Below are 7 point defects in crystals that contain carbon with their maximum gap near the Fermi level, distance to the site's neighbours, substitution energy and change in volume per atom, all calculated with PBE using GPAW.

<table>
<tr><th>crystal</th><th>crystal structure</th><th>defect</th><th>max. gap near the Fermi level (eV)</th><th>mean distance to neighbours (Å)</th><th>substitution energy (eV)</th><th>change in volume (%)</th></tr>
<tr><td>Al4C3</td><td>R-3m</td><td>Sn-doped, cell of 28 atoms</td><td>1.111</td><td>2.0749</td><td>3.61</td><td>2.89</td></tr>
<tr><td>ZrSiC2</td><td>P6_3mc</td><td>La-doped, cell of 32 atoms</td><td>0.205</td><td>2.3633</td><td>2.83</td><td>2.20</td></tr>
<tr><td>GeSiC2</td><td>P-4m2</td><td>In-doped, cell of 32 atoms</td><td>1.366</td><td>2.1644</td><td>2.66</td><td>2.04</td></tr>
<tr><td>SiSnC2</td><td>R3m</td><td>Pb-doped, cell of 28 atoms</td><td>1.185</td><td>2.2984</td><td>2.57</td><td>3.63</td></tr>
<tr><td>SiC</td><td>zinc blende</td><td>P-doped, cell of 32 atoms</td><td>1.369</td><td>1.8328</td><td>1.44</td><td>-0.82</td></tr>
<tr><td>Si5GeSnC5</td><td>R3</td><td>P-doped, cell of 24 atoms</td><td>0.904</td><td>1.7986</td><td>1.02</td><td>0.09</td></tr>
<tr><td>SiC7</td><td>P-42m</td><td>H-doped, +0.8% biaxial strain in the (001) plane, cell of 32 atoms</td><td>1.567</td><td>1.7569</td><td>0.53</td><td>-1.05</td></tr>
</table>

Crystals with a larger change in volume per atom mostly have a larger distance to the site's neighbours. An exception: Sn-doped Al4C3 has a larger change in volume per atom than La-doped ZrSiC2 (2.89 % against 2.20 %), and still its distance to the site's neighbours of 2.0749 Å is smaller than that of La-doped ZrSiC2, 2.3633 Å. The distance to the site's neighbours ranges from 1.7569 Å for H-doped SiC7 to 2.3633 Å for La-doped ZrSiC2.